Collected here are 6 crystals that contain indium together with their elastic constant C33, elastic constant C13 and longitudinal speed of sound, as calculated in the unnamed code with r2SCAN+SOC. It should be kept in mind that such calculations do not establish that all of these crystals can be prepared, since some of them exist only on paper.

```
crystal           C33 (GPa)  C13 (GPa)  longitudinal speed of sound (km/s)
GaInSbAs (R3m)        110.5       27.3                                 4.2
GaInBiAs (R3m)         86.9       26.6                                 3.5
In4SbAsP2 (R3m)       109.7       32.1                                 4.3
Y2Al5In (I4/mmm)      164.1       33.4                                 6.1
Y2InPb5 (I4/mmm)       66.4       49.1                                 2.7
AlIn2Sb3 (P-3m1)       70.7       50.2                                 3.5
```

At 6.1 km/s, the longitudinal speed of sound of Y2Al5In is the highest in the table. At the other end stands Y2InPb5, whose longitudinal speed of sound of 2.7 km/s is the lowest. The longitudinal speed of sound and the elastic constant C33 largely go together: a higher longitudinal speed of sound usually comes with a higher elastic constant C33. In4SbAsP2 and GaInSbAs provide a counterexample. The longitudinal speed of sound of In4SbAsP2 is higher (4.3 km/s against 4.2 km/s), but the elastic constant C33 of In4SbAsP2 is lower (109.7 GPa against 110.5 GPa).